Here we look at 17 crystals that contain cadmium. Their minimum direct gaps, as listed below, are results of calculations with TASK, performed in GPAW. Before these calculations were made, the structures were relaxed with PBEsol. The column of mean atomic masses requires no calculation of this kind, since it is determined by the formula alone.

```
crystal,mean atomic mass (u),minimum direct gap (eV)
Cd2WMoO8 (P2),52.7,3.19
Ga2CdS4 (I-4),54.3,3.78
Be2CdHgS4 (P3m1),57.4,2.02
CdZnS2 (P-4m2),60.5,3.04
NaLaZn2Cd2P4 (Pm),64.1,1.48
ZnCd3S4 (P-43m),66.4,2.81
CdS (wurtzite),72.2,2.72
Mg2Cd2TeSe3 (P3m1),79.7,2.53
ZnCdSe2 (P-4m2),83.9,2.31
Cd2SeS (P3m1),84.0,2.24
CdSnSeS (R3m),85.5,1.25
CdSnAs2 (I-42d),95.2,0.40
Cd2TeS (P-4m2),96.1,1.81
MgZnCdTe3 (P3m1),97.5,2.30
CaCd2Sb2 (P-3m1),101.7,1.01
ZnCd3Te4 (P-43m),114.1,2.12
HgCdTe2 (Pmn2_1),142.1,0.86
```

Of the crystals in the table, Ga2CdS4 has the largest minimum direct gap, 3.78 eV, and CdSnAs2 has the smallest, 0.40 eV. In most cases, a crystal whose minimum direct gap is larger has a mean atomic mass that is lower. Not every crystal fits this picture. For Mg2Cd2TeSe3 the minimum direct gap is 2.53 eV, which is larger than the 2.02 eV of Be2CdHgS4, but for Be2CdHgS4 the mean atomic mass is 57.4 u, and that of Mg2Cd2TeSe3, 79.7 u, is higher. One more exception can be observed. Here MgZnCdTe3 shows a larger minimum direct gap than NaLaZn2Cd2P4, with 2.30 eV against 1.48 eV, while the mean atomic mass of MgZnCdTe3 (97.5 u) is higher than that of NaLaZn2Cd2P4 (64.1 u).